### Calculated maximum gap near the Fermi level, change in volume per atom and distance to the site's neighbours for vanadium-doped crystals

The table below lists 8 vanadium-doped crystals with their maximum gap near the Fermi level, change in volume per atom and distance to the site's neighbours, all calculated with PBE in VASP 6.6.1.

```json
[
  {"crystal": "Zr2TiSiO8", "crystal structure": "I-4m2", "defect": "V-doped, cell of 36 atoms", "max. gap near the Fermi level (eV)": 1.4, "change in volume (%)": -2.083, "mean distance to neighbours (Å)": 2.1532},
  {"crystal": "ZrPtSi", "crystal structure": "half-Heusler", "defect": "V-doped, cell of 24 atoms", "max. gap near the Fermi level (eV)": 0.7, "change in volume (%)": -1.649, "mean distance to neighbours (Å)": 2.5462},
  {"crystal": "TiO2", "crystal structure": "Pnma", "defect": "V-doped, cell of 24 atoms", "max. gap near the Fermi level (eV)": 2.3, "change in volume (%)": -1.206, "mean distance to neighbours (Å)": 1.8744},
  {"crystal": "BaTiO3", "crystal structure": "Amm2", "defect": "V-doped, cell of 30 atoms", "max. gap near the Fermi level (eV)": 1.4, "change in volume (%)": -0.864, "mean distance to neighbours (Å)": 1.9149},
  {"crystal": "SrCaW2O8", "crystal structure": "I-4", "defect": "V-doped, cell of 24 atoms", "max. gap near the Fermi level (eV)": 3.4, "change in volume (%)": -0.855, "mean distance to neighbours (Å)": 1.7349},
  {"crystal": "WO3", "crystal structure": "P-42_1m", "defect": "V-doped, cell of 32 atoms", "max. gap near the Fermi level (eV)": 1.1, "change in volume (%)": -0.774, "mean distance to neighbours (Å)": 1.9227},
  {"crystal": "Li2HfMoO6", "crystal structure": "R3", "defect": "V-doped, cell of 40 atoms", "max. gap near the Fermi level (eV)": 2.3, "change in volume (%)": -0.648, "mean distance to neighbours (Å)": 1.9185},
  {"crystal": "SiGeO4", "crystal structure": "Pnc2", "defect": "V-doped, cell of 24 atoms", "max. gap near the Fermi level (eV)": 1.4, "change in volume (%)": 0.721, "mean distance to neighbours (Å)": 1.9250}
]
```

There is a general tendency for the maximum gap near the Fermi level to be smaller in crystals whose distance to the site's neighbours is larger. An exception appears with V-doped Zr2TiSiO8 and V-doped WO3. The maximum gap near the Fermi level of V-doped Zr2TiSiO8 is larger (1.4 eV, against 1.1 eV for V-doped WO3), even though V-doped Zr2TiSiO8 has the larger distance to the site's neighbours (2.1532 Å, against 1.9227 Å). The distance to the site's neighbours ranges from 1.7349 Å for V-doped SrCaW2O8 up to 2.5462 Å for V-doped ZrPtSi.